Table of density of states near the Fermi level and work function for films with (111) faces

For 11 films with (111) faces, the density of states near the Fermi level and work function were calculated with PBEsol, using GPAW 26.7.0, and the results are collected in the following table. Structural relaxation was carried out beforehand, with PBE.

| crystal | crystal structure | film | DOS within 0.2 eV of the Fermi level (states/eV per atom) | work function (eV) |
|---|---|---|---|---|
| TeS3(111) | Im-3m | 8.0 Å | 0.7 | 5.66 |
| Cu2Au3(111) | – | 12 Å, Cu at the surface | 0.3 | 4.49 |
| LaIn3(111) | Cu3Au type | 11.1 Å | 0.5 | 3.65 |
| Fe3Pt(111) | – | 9 Å, Fe at the surface | 1.2 | 4.95 |
| TaAg3(111) | Cu3Au type | 9.6 Å | 1.6 | 4.50 |
| Ta(111) | – | 10 Å, Ta at the surface | 1.2 | 3.91 |
| La2CeSn9(111) | – | 8 Å, La at the surface | 1.0 | 3.85 |
| Cu3Pt(111) | Cu3Au type | 8.6 Å | 0.4 | 5.01 |
| FeNi6Pt(111) | – | 8 Å, Fe at the surface | 1.4 | 5.13 |
| Ni3Bi2As4(111) | – | 10 Å, Bi at the surface | 0.7 | 4.03 |
| ScPt3(111) | – | 9 Å, Sc at the surface | 1.0 | 4.95 |

Sorting the crystals by density of states near the Fermi level gives no recognizable order in the work function. The density of states near the Fermi level ranges from 0.3 states/eV per atom for Cu2Au3(111) to 1.6 states/eV per atom for TaAg3(111).